# Crystals that contain molybdenum: Poisson's ratio, Young's modulus and density

Below are the calculated Poisson's ratio, Young's modulus and density of 6 crystals that contain molybdenum. The calculations used LDA as implemented in GPAW.

| crystal | structure | Poisson's ratio | Young's modulus (GPa) | density (g/cm³) |
|---|---|---|---|---|
| WMoSe2S2 | P-6m2 | 0.20 | 107.6 | 7.658 |
| MoTeSe | P-6m2 | 0.19 | 95.0 | 7.807 |
| MoSiGe | I4mm | 0.18 | 386.6 | 7.890 |
| Mo6SiGe | Pm-3 | 0.29 | 350.2 | 9.855 |
| AgMo3 | Cu3Au type | 0.32 | 274.6 | 10.942 |
| WMo | CsCl type | 0.30 | 380.9 | 15.308 |

Of all the entries, WMo reaches the highest density and WMoSe2S2 the lowest, with 15.308 g/cm³ and 7.658 g/cm³ respectively. In most pairs of crystals, the one with the higher density also has the higher Poisson's ratio. The comparison of MoSiGe with WMoSe2S2 runs against the tendency: the density of MoSiGe is higher (7.890 g/cm³ against 7.658 g/cm³), whereas its Poisson's ratio is lower (0.18 against 0.20). Measured volumes are usually slightly larger than those calculated with LDA, so the calculated densities tend to be slightly too high.